Results for elemental crystals, mean nearest-neighbour distance and density

With PET-OMat-S in UPET, the mean nearest-neighbour distance and density were calculated for 6 elemental crystals. The results are listed in the table.

| crystal | mean nearest-neighbour distance (Å) | density (g/cm³) |
|---|---|---|
| Pt (P6_3/mmc) | 2.7999 | 20.688 |
| Cr (I-43m) | 2.3569 | 7.290 |
| Te (Pmma) | 3.0465 | 6.221 |
| Ga (I4/mmm) | 2.9868 | 6.140 |
| Sr (bcc) | 4.1186 | 2.705 |
| Ca (bcc) | 3.7924 | 1.585 |

Crystals with a larger mean nearest-neighbour distance mostly have a lower density. This is a tendency, not a strict rule. Pt is an exception. Its mean nearest-neighbour distance is larger than that of Cr (2.7999 Å against 2.3569 Å). Yet its density, 20.688 g/cm³, is higher than that of Cr, 7.290 g/cm³. The mean nearest-neighbour distance ranges from 2.3569 Å for Cr to 4.1186 Å for Sr.